Densities of states near the Fermi level across crystals that contain nickel

For 12 crystals that contain nickel, the table gives the densities of states near the Fermi level as calculated with r2SCAN in VASP. The calculations start from structures relaxed with PBE. Only the mean atomic mass derives from the formula itself, not from the calculations.

| crystal | mean atomic mass (u) | DOS within 0.2 eV of the Fermi level (states/eV per atom) |
|---|---|---|
| SrNi2As2 (I4/mmm) | 71.0 | 0.614 |
| Fe2NiPt (Cmmm) | 91.4 | 0.623 |
| Al5Ni2Cu3 (P4/mmm) | 44.3 | 0.214 |
| Al3NiCuRu3 (Amm2) | 63.3 | 0.889 |
| CoNiB2 (Amm2) | 34.8 | 0.497 |
| Ni4CuPdSn2 (R-3m) | 80.3 | 0.574 |
| AlNiRhIr (R3m) | 95.2 | 1.283 |
| LiNiO2 (P4/mmm) | 24.4 | 0.360 |
| Al2CoNi (P4/mmm) | 42.9 | 0.346 |
| CoNi2Pt2Si4 (P3m1) | 75.4 | 0.455 |
| Co2NiSi6 (P-3m1) | 38.3 | 0.213 |
| Fe2NiIr (P3m1) | 90.7 | 1.176 |

The density of states near the Fermi level mostly increases along with the mean atomic mass: a higher mean atomic mass usually comes with a higher density of states near the Fermi level. Al5Ni2Cu3 departs from this trend: its mean atomic mass is higher than that of CoNiB2 (44.3 u against 34.8 u), yet its density of states near the Fermi level is lower (0.214 states/eV per atom against 0.497 states/eV per atom). Of all crystals listed, AlNiRhIr shows the highest density of states near the Fermi level, at 1.283 states/eV per atom, while Co2NiSi6 shows the lowest, at 0.213 states/eV per atom.